# Crystals with the zinc-blende structure and their calculated density and lattice parameter a

For 15 crystals with the zinc-blende structure, I calculated the density and lattice parameter a with SevenNet-l3i5+D3(BJ), using SevenNet. The values are collected below.

| crystal | density (g/cm³) | a (Å) |
|---|---|---|
| AlN | 3.26 | 4.372 |
| ZnO | 5.57 | 4.595 |
| BAs | 5.24 | 4.773 |
| HfC | 10.05 | 5.011 |
| InN | 6.75 | 5.025 |
| SnC | 6.73 | 5.052 |
| ZnSe | 5.27 | 5.666 |
| GaAs | 5.23 | 5.683 |
| CdS | 4.75 | 5.867 |
| InP | 4.73 | 5.894 |
| InAs | 5.50 | 6.118 |
| CdSe | 5.53 | 6.126 |
| AlSb | 4.23 | 6.159 |
| MgTe | 3.83 | 6.412 |
| CdTe | 5.74 | 6.526 |

The density and the lattice parameter a vary largely independently of each other in these data. Along InN 6.75 g/cm³, InP 4.73 g/cm³, InAs 5.50 g/cm³, where a single element moves down its group, the density goes up at some steps and down at others.